Table of mean nearest-neighbour distance, density of states near the Fermi level and Fermi velocity for crystals of two elements

For 13 crystals of two elements, the mean nearest-neighbour distance, density of states near the Fermi level and Fermi velocity were computed with LDA using VASP 6.6.1, and the results are collected in the following table.

| crystal | mean nearest-neighbour distance (Å) | DOS within 0.2 eV of the Fermi level (states/eV per atom) | mean Fermi velocity (×10⁵ m/s) |
|---|---|---|---|
| CdAg3 (I4/mmm) | 2.87 | 0.262 | 14.00 |
| BeAl (R-3m) | 2.48 | 0.280 | 12.73 |
| ZnAg3 (Cmmm) | 2.77 | 0.233 | 11.34 |
| LiPd (CsCl type) | 2.51 | 0.351 | 7.54 |
| TaRe (Cmmm) | 2.71 | 0.524 | 7.13 |
| NbIr3 (Cu3Au type) | 2.74 | 0.400 | 6.09 |
| ZrAg (P4/nmm) | 2.85 | 0.545 | 5.15 |
| LaZn (CsCl type) | 3.16 | 0.961 | 4.54 |
| TaC (WC type) | 2.25 | 0.783 | 3.86 |
| TiSi (rock salt) | 2.50 | 0.300 | 3.60 |
| CuRh (WC type) | 2.59 | 1.379 | 2.67 |
| TiRh (P4/nmm) | 2.50 | 0.999 | 2.62 |
| TmHg (CsCl type) | 3.13 | 5.284 | 0.74 |

Of the crystals listed, LaZn has the largest mean nearest-neighbour distance, 3.16 Å, and TaC has the smallest mean nearest-neighbour distance, 2.25 Å. Within this set, the density of states near the Fermi level cannot be inferred from the mean nearest-neighbour distance in any clear way. The mean nearest-neighbour distance hardly distinguishes LaZn from TmHg, at 3.16 Å and 3.13 Å, whereas their densities of states near the Fermi level differ markedly, 0.961 states/eV per atom against 5.284 states/eV per atom.